Summary of volume per atom and degree of spin polarisation near the Fermi level for crystals that contain lanthanum

Calculated values of volume per atom and degree of spin polarisation near the Fermi level are given below for 10 crystals that contain lanthanum. All calculations used PBE and were run in the unnamed plane-wave code.

| crystal | structure | volume per atom (Å³) | degree of spin polarisation (%) |
|---|---|---|---|
| La2TiMnS6 | Fm-3m | 20.5 | 6.5 |
| LaCo5 | P6/mmm | 14.5 | 81.3 |
| LaY2TiO6 | P3m1 | 13.5 | 100.0 |
| La2TiCoO6 | Fm-3m | 12.2 | 82.4 |
| LaPrV2O6 | P4/mmm | 11.7 | 74.8 |
| LaYV2O6 | P4/mmm | 11.5 | 52.4 |
| LaNiO3 | R-3c | 11.5 | 28.7 |
| LaCoO3 | cubic perovskite | 11.3 | 79.0 |
| La2AlFeO6 | P4/mmm | 11.3 | 57.4 |
| LaYFe2O6 | P4/mmm | 11.1 | 64.4 |

No clear trend links degree of spin polarisation near the Fermi level with volume per atom across these crystals. The 3 crystals that contain cobalt have a mean degree of spin polarisation near the Fermi level of 80.9 %, against 54.9 % for the remainder. For degree of spin polarisation near the Fermi level, the extremes are LaY2TiO6 at 100.0 % and La2TiMnS6 at 6.5 %, the former being the highest and the latter the lowest in the table.